## On the outward shift of the neighbours and maximum shift of a host atom of boron vacancies

The table below lists the outward shift of the neighbours and maximum shift of a host atom of 9 boron vacancies. All values were calculated with PBE using the unnamed code.

<table>
<tr><th>crystal</th><th>crystal structure</th><th>defect</th><th>mean outward shift of neighbours (Å)</th><th>max. shift of a host atom (Å)</th></tr>
<tr><td>WB</td><td>I4_1/amd</td><td>B vacancy, cell of 31 atoms</td><td>-0.03</td><td>0.036</td></tr>
<tr><td>Fe2WB3</td><td>Amm2</td><td>B vacancy (site 2 of 4), cell of 35 atoms</td><td>-0.03</td><td>0.058</td></tr>
<tr><td>BP</td><td>I-4m2</td><td>B vacancy, +1.5% biaxial strain in the (001) plane, cell of 31 atoms</td><td>0.04</td><td>0.050</td></tr>
<tr><td>LaB5C</td><td>P4mm</td><td>B vacancy (1-fold site), cell of 55 atoms</td><td>0.05</td><td>0.164</td></tr>
<tr><td>GaBO3</td><td>R-3c</td><td>B vacancy, cell of 39 atoms</td><td>0.07</td><td>0.068</td></tr>
<tr><td>Al2RuB6</td><td>R-3m</td><td>B vacancy, cell of 35 atoms</td><td>0.08</td><td>0.635</td></tr>
<tr><td>TiB</td><td>Pnma</td><td>B vacancy, cell of 31 atoms</td><td>0.18</td><td>0.182</td></tr>
<tr><td>ScNbB2</td><td>Pmn2_1</td><td>B vacancy (site 2 of 2), cell of 31 atoms</td><td>0.23</td><td>0.230</td></tr>
<tr><td>Al3BN4</td><td>Cmc2_1</td><td>B vacancy, cell of 31 atoms</td><td>0.32</td><td>0.380</td></tr>
</table>

At one end of the range lies the B vacancy in Al2RuB6, with a maximum shift of a host atom of 0.635 Å, and at the other end lies the B vacancy in WB, with a maximum shift of a host atom of 0.036 Å. The outward shift of the neighbours tends to be larger where the maximum shift of a host atom is larger. An exception is provided by the B vacancy in Al2RuB6 and the B vacancy in ScNbB2. The maximum shift of a host atom is larger for the B vacancy in Al2RuB6, at 0.635 Å compared with 0.230 Å, yet the outward shift of the neighbours of the B vacancy in Al2RuB6 is smaller, at 0.08 Å compared with 0.23 Å.